# Calculated band gap and effective electron mass for single layers that contain nitrogen

Below are band gap and effective electron mass for 7 single layers that contain nitrogen. All numbers come from r2SCAN calculations run in VASP.

| crystal | band gap (eV) | electron mass (mₑ) |
|---|---|---|
| Sn2PNCl2 | 0.988 | 0.192 |
| GaN | 2.706 | 0.251 |
| Zr4IN4Cl3 | 2.228 | 0.348 |
| Zr8IBrN8Cl6 | 2.236 | 0.352 |
| Zr4BrN4Cl3 | 2.244 | 0.357 |
| AlN | 3.470 | 0.532 |
| BN | 5.240 | 0.941 |

At 0.941 mₑ, the effective electron mass of BN is the largest in the set, while Sn2PNCl2 sits at the bottom with 0.192 mₑ. The band gap mostly follows the effective electron mass: the larger the one, the larger the other, with some exceptions. Zr8IBrN8Cl6 and GaN go against this: Zr8IBrN8Cl6 has the larger effective electron mass (0.352 mₑ against 0.251 mₑ), yet its band gap is smaller, 2.236 eV against 2.706 eV.